In this section we compare 7 films with (10-10) faces. With PBE in Quantum ESPRESSO, we calculate their electron affinity and minimum direct gap, which the table lists. For the geometry, we rely on a prior relaxation with PBEsol.

```
crystal	crystal structure	film	electron affinity (eV)	minimum direct gap (eV)
CdSe(10-10)	wurtzite	14.9 Å	4.58	1.05
InN(10-10)	wurtzite	6.1 Å	4.53	0.66
BP(10-10)	wurtzite	5.5 Å	4.51	1.67
InP(10-10)	wurtzite	14.4 Å	4.16	0.97
LiAgCl2(10-10)	R-3m	4.3 Å	3.71	1.53
AlF3(10-10)	R-3c	7.1 Å	3.71	6.07
SiC(10-10)	wurtzite	16.0 Å, H-capped	2.42	2.91
```

Most crystals follow one pattern here: the larger the electron affinity, the smaller the minimum direct gap. CdSe(10-10) does not follow this trend. Its electron affinity is larger than that of InN(10-10) (4.58 eV against 4.53 eV), but its minimum direct gap is larger (1.05 eV against 0.66 eV).